The table below lists the density of states near the Fermi level and distance to the site's neighbours of 11 point defects in crystals that contain scandium, calculated with PBEsol in VASP.

| crystal | crystal structure | defect | DOS within 0.4 eV of the Fermi level (states/eV per atom) | mean distance to neighbours (Å) |
|---|---|---|---|---|
| ScN | rock salt | In-doped, cell of 32 atoms | 0.0 | 2.30 |
| YSc2N3 | P-3m1 | Zr-doped, cell of 24 atoms | 0.1 | 2.25 |
| ScMnO3 | P6_3cm | Y-doped, cell of 30 atoms | 0.1 | 2.27 |
| ScTaN2 | P6_3/mmc | C-doped, cell of 32 atoms | 0.1 | 2.20 |
| ScP | rock salt | 25% Zr | 0.2 | 2.62 |
| ScTaGe2Te2 | P4mm | Si-doped, cell of 24 atoms | 0.3 | 2.72 |
| ScAl2 | cubic Laves | Si-doped, cell of 24 atoms | 0.5 | 2.65 |
| Sc3Ta3Al2N2 | Amm2 | In-doped, cell of 30 atoms | 0.5 | 2.99 |
| ScTe | P6_3/mmc | 25% W | 0.7 | 2.74 |
| ScNi2 | cubic Laves | Ti-doped, cell of 24 atoms | 0.9 | 2.82 |
| Sc6FeSb2 | P-62m | Sn-doped, cell of 27 atoms | 1.0 | 3.01 |

- Of the crystals in the table, Sn-doped Sc6FeSb2 has the highest density of states near the Fermi level, at 1.0 states/eV per atom, and In-doped ScN has the lowest, at 0.0 states/eV per atom.
- As a rule, though with exceptions, a crystal whose density of states near the Fermi level is higher also has a larger distance to the site's neighbours.
- Not every pair follows it, however. For Zr-doped YSc2N3 the density of states near the Fermi level is 0.1 states/eV per atom and for In-doped ScN it is 0.0 states/eV per atom, so Zr-doped YSc2N3 has the higher density of states near the Fermi level, but its distance to the site's neighbours of 2.25 Å is smaller than the 2.30 Å found for In-doped ScN.
- Taking only the 4 crystals that contain nitrogen, the density of states near the Fermi level averages 0.2 states/eV per atom, whereas the others average 0.5 states/eV per atom.